Calculations with PBE+U, run in VASP, provide the band gap on the k-point mesh and formation energy of the 8 crystals that contain silver in the table below. Gaps under 0.1 eV are given as zero.

| crystal | structure | gap on the k-point mesh (eV) | formation energy (eV/atom) |
|---|---|---|---|
| Cr2AgReO8 | I-4 | 0.78 | -1.619 |
| Cr3NiAg4O8 | P2/m | 0.00 | -1.358 |
| Mn2AgO4 | spinel | 0.00 | -1.532 |
| CaCrAgF6 | P-31c | 2.82 | -3.036 |
| FeCoAg2F7 | Ima2 | 1.59 | -2.072 |
| Mn2Ag2Si2O7 | Ama2 | 1.33 | -2.170 |
| Cr3AlAg4O8 | C2/m | 0.87 | -1.717 |
| VAg3O4 | C2/c | 1.02 | -1.250 |

In most cases, a crystal with a larger band gap on the k-point mesh shows a lower formation energy. Compare VAg3O4 with Cr2AgReO8: the band gap on the k-point mesh is 1.02 eV for VAg3O4 and 0.78 eV for Cr2AgReO8, while the formation energy is -1.250 eV/atom and -1.619 eV/atom. So the crystal with the larger band gap on the k-point mesh here has the higher formation energy.